Crystals of three elements: shear modulus, density and transverse speed of sound

Here we list 14 crystals of three elements together with their shear modulus, density and transverse speed of sound. The values are results of PBE calculations that we run in VASP 6.6.1.

| crystal | shear modulus (GPa) | density (g/cm³) | transverse speed of sound (km/s) |
|---|---|---|---|
| Ta2VOs (Heusler) | 97.28 | 15.75 | 2.486 |
| AgIrRu2 (Pmmm) | 114.28 | 13.96 | 2.861 |
| TaNbN2 (Amm2) | 230.52 | 11.67 | 4.478 |
| TiAl2Pt (Heusler) | 53.67 | 8.12 | 2.572 |
| LuNbO4 (P2_1) | 76.43 | 7.79 | 3.158 |
| YNiSb (half-Heusler) | 55.49 | 6.94 | 2.827 |
| YTaO4 (Cmmm) | 78.52 | 6.83 | 3.391 |
| GaIn4As5 (Imm2) | 27.31 | 5.28 | 2.273 |
| Si4GeSn3 (P-43m) | 39.91 | 4.26 | 3.061 |
| Cs4I3Br (Im-3m) | 5.70 | 4.20 | 1.164 |
| ScAlN2 (R3m) | 57.99 | 3.28 | 4.204 |
| SiSeS (I2_12_12_1) | 16.57 | 3.04 | 2.333 |
| RbLiS (P6_3/mmc) | 17.95 | 2.69 | 2.581 |
| Si2SeS3 (C2) | 17.61 | 2.64 | 2.582 |

As a rule, where the shear modulus is higher, the density is higher too. Compare YTaO4 with TiAl2Pt: YTaO4 has the higher shear modulus, 78.52 GPa against 53.67 GPa, while its density of 6.83 g/cm³ is lower than the 8.12 g/cm³ of TiAl2Pt.

We see the same break for ScAlN2 compared with GaIn4As5. The shear modulus of ScAlN2 is higher, at 57.99 GPa against 27.31 GPa for GaIn4As5, while its density is lower, at 3.28 g/cm³ against 5.28 g/cm³. TaNbN2 shows the highest shear modulus in the table, at 230.52 GPa, while Cs4I3Br has the lowest, at 5.70 GPa. Averaging the shear modulus gives 135.44 GPa over the 3 crystals that contain tantalum and 43.90 GPa over the others.